All values in the following table come from PET-MAD-S 1.6 calculations in UPET 0.3.1 and give the mean nearest-neighbour distance and surface energy of 8 films that contain aluminium.

| crystal | crystal structure | film | mean nearest-neighbour distance (Å) | surface energy (J/m²) |
|---|---|---|---|---|
| Al2InAs3(100) | I-4m2 | 8.2 Å | 2.47 | 0.725 |
| AlGa2As3(11-20) | P3m1 | 6.1 Å | 2.44 | 0.784 |
| NbAlRu2(110) | P4/mmm | 6.6 Å | 2.60 | 2.583 |
| AlAs(110) | zinc blende | 4.0 Å | 2.39 | 0.674 |
| Al2Cu(0001) | CdI2 type | 6.2 Å | 2.61 | 1.024 |
| AlGaAu(110) | half-Heusler | 6.4 Å | 2.60 | 1.085 |
| AlMo3(010) | Immm | 6.6 Å | 2.63 | 2.753 |
| Al3Ag(11-20) | P-6m2 | 4.3 Å | 2.66 | 1.049 |

Sorting the table by surface energy shows the mean nearest-neighbour distance mostly rising with it, so crystals with a higher surface energy usually have a larger mean nearest-neighbour distance. The tendency does not hold for NbAlRu2(110) and Al3Ag(11-20). Although the surface energy of NbAlRu2(110) is higher (2.583 J/m² against 1.049 J/m²), its mean nearest-neighbour distance is smaller than that of Al3Ag(11-20) (2.60 Å against 2.66 Å).